Gap between filled and empty levels and maximum atomic spin moment for point defects in crystals that contain barium

The gap between filled and empty levels and maximum atomic spin moment of 9 point defects in crystals that contain barium were calculated with PBEsol in VASP 6.6.1 and are listed below. Before these calculations, the structures had been relaxed with PBE.

```
crystal       crystal structure                                       defect  gap between filled and empty levels (eV)  max. spin moment of an atom (μB)
BaF2                   fluorite                  F vacancy, cell of 23 atoms                                      0.40                             0.026
BaI2                      P-62m    I vacancy (4-fold site), cell of 26 atoms                                      0.07                             0.027
Ba2BiSbCl2O4               Amm2  Cl vacancy (21-fold site), cell of 29 atoms                                      0.28                             0.039
BaZrO3                   I4/mcm                   La-doped, cell of 30 atoms                                      0.00                             0.165
BaSrTi2O6                  P4mm                    P-doped, cell of 40 atoms                                      0.00                             0.300
BaTiO3                     Amm2                    P-doped, cell of 30 atoms                                      0.64                             0.321
Ba2ZrSnO6                P4/mmm             F interstitial, cell of 31 atoms                                      1.16                             0.442
Ba2LaTaO6                   R-3                                      16.7% N                                      0.00                             0.510
BaPdF4                   I4/mcm             H interstitial, cell of 25 atoms                                      0.47                             0.829
```

Maximum atomic spin moment and gap between filled and empty levels appear unrelated in these data.